**Table of calculated maximum gap near the Fermi level and maximum shift of a host atom for lithium interstitials**

This section reports calculated maximum gap near the Fermi level and maximum shift of a host atom for 12 lithium interstitials. All values were obtained with r2SCAN as implemented in VASP.

| crystal | crystal structure | defect | max. gap near the Fermi level (eV) | max. shift of a host atom (Å) |
|---|---|---|---|---|
| LiF | rock salt | Li interstitial, cell of 33 atoms | 8.098 | 0.592 |
| CsCaH3 | cubic perovskite | Li interstitial, cell of 41 atoms | 3.559 | 0.383 |
| KLaTi2O6 | P4/mmm | Li interstitial, cell of 41 atoms | 2.433 | 0.349 |
| ThHf2O6 | P-31m | Li interstitial, cell of 28 atoms | 5.131 | 0.187 |
| BeSe | zinc blende | Li interstitial, cell of 33 atoms | 3.074 | 0.133 |
| ScN | zinc blende | Li interstitial, cell of 33 atoms | 2.777 | 0.112 |
| Al5InAs6 | Cm | Li interstitial, cell of 25 atoms | 1.748 | 0.099 |
| SiC | P6_3mc | Li interstitial, cell of 33 atoms | 2.482 | 0.072 |
| Al2AsP | R3m | Li interstitial, cell of 29 atoms | 1.690 | 0.060 |
| GaAs | zinc blende | Li interstitial, cell of 33 atoms | 0.938 | 0.060 |
| AlAs | zinc blende | Li interstitial, cell of 55 atoms | 1.765 | 0.060 |
| Al3As2P | I-4m2 | Li interstitial, cell of 31 atoms | 1.727 | 0.058 |

In general, the maximum shift of a host atom is larger where the maximum gap near the Fermi level is larger, with some exceptions. The tendency does not hold for the Li interstitial in BeSe and the Li interstitial in KLaTi2O6: with 3.074 eV the maximum gap near the Fermi level of the Li interstitial in BeSe is larger than the 2.433 eV of the Li interstitial in KLaTi2O6, while the maximum shift of a host atom of the Li interstitial in BeSe, 0.133 Å, is smaller than that of the Li interstitial in KLaTi2O6, 0.349 Å.

Another exception is found for the Li interstitial in Al3As2P and the Li interstitial in GaAs. Although the Li interstitial in Al3As2P has the larger maximum gap near the Fermi level, at 1.727 eV against 0.938 eV, its maximum shift of a host atom of 0.058 Å is smaller than the 0.060 Å obtained for the Li interstitial in GaAs. Among the crystals in the table, 5 contain arsenic. Their mean maximum shift of a host atom is 0.067 Å, while that of the rest is 0.261 Å. No crystal in the table exceeds the maximum shift of a host atom of the Li interstitial in LiF, which is 0.592 Å, and none falls below that of the Li interstitial in Al3As2P, which is 0.058 Å.